**Table of mean nearest-neighbour distance, density and elastic constant C13 for crystals that contain iodine**

The data set covers 6 crystals that contain iodine. For each of them the table gives the mean nearest-neighbour distance, density and elastic constant C13, calculated with PBE in ABINIT 10.8.3. Not every crystal here is known to be makeable. The calculations do not settle this, and some of the structures exist only on paper.

```
crystal           mean nearest-neighbour distance (Å)  density (g/cm³)  C13 (GPa)
Cs2IBr (P4/mmm)                                  3.89            4.224        4.5
K2IBr (P4/mmm)                                   3.61            3.188        2.7
CsRbICl (P4mm)                                   3.45            3.126        4.2
Na3I2Cl (P-3m1)                                  3.10            3.207       11.6
ScSnSe2I (I-4m2)                                 2.78            4.359       25.3
CsKICl (R3m)                                     3.44            3.081        8.5
```

As a rule, the mean nearest-neighbour distance is smaller where the elastic constant C13 is higher, though not in every case. Cs2IBr has a higher elastic constant C13 than K2IBr (4.5 GPa against 2.7 GPa), yet its mean nearest-neighbour distance is larger (3.89 Å against 3.61 Å). Of the crystals in the table, 3 contain caesium. Their mean elastic constant C13 is 5.7 GPa, while the others average 13.2 GPa.